### Calculation of outward shift of the neighbours, defect formation energy and maximum shift of a host atom for point defects in crystals that contain tantalum

The table lists the outward shift of the neighbours, defect formation energy and maximum shift of a host atom of 9 point defects in crystals that contain tantalum, as calculated with PBEsol in VASP 6.6.1.

| crystal | crystal structure | defect | mean outward shift of neighbours (Å) | defect formation energy (eV) | max. shift of a host atom (Å) |
|---|---|---|---|---|---|
| TaReTe2S2 | Imm2 | S vacancy (next to 2 Re and 1 Ta), cell of 23 atoms | -0.040 | 3.830 | 0.1 |
| TaWMoP3 | Amm2 | P vacancy (next to 4 Ta and 2 W), cell of 29 atoms | -0.013 | 3.680 | 0.1 |
| Ta2Nb4C3 | C2/m | Ta-on-Nb antisite (site 1 of 2), cell of 27 atoms | -0.006 | -0.147 | 0.0 |
| TaWMoN3 | P3m1 | Mo vacancy, cell of 23 atoms | 0.034 | -0.624 | 0.1 |
| ZrTa7C8 | I4/mmm | Ta vacancy (site 3 of 3), cell of 31 atoms | 0.048 | 5.189 | 0.1 |
| ZrTaC2 | R-3m | C vacancy, cell of 27 atoms | 0.084 | 0.753 | 0.1 |
| ScTaZnRe | F-43m | Sc-on-Re antisite, cell of 32 atoms | 0.099 | 1.807 | 0.1 |
| TiTaCN | R3m | C vacancy, cell of 27 atoms | 0.110 | 1.223 | 0.2 |
| MgTaNbO6 | P4_2nm | O vacancy (site 2 of 3), cell of 35 atoms | 0.246 | 6.254 | 0.3 |

Crystals with a larger maximum shift of a host atom tend to have a larger outward shift of the neighbours as well. One exception is given by the S vacancy in TaReTe2S2, whose maximum shift of a host atom (0.1 Å) is larger than that of the Ta-on-Nb antisite in Ta2Nb4C3 (0.0 Å) while its outward shift of the neighbours (-0.040 Å) is smaller than that of the Ta-on-Nb antisite in Ta2Nb4C3 (-0.006 Å). The smallest outward shift of the neighbours was calculated for the S vacancy in TaReTe2S2 and the largest for the O vacancy in MgTaNbO6, with values of -0.040 Å and 0.246 Å respectively.

The defect energies are calculated for neutral defects, with atoms exchanged with the pure elements.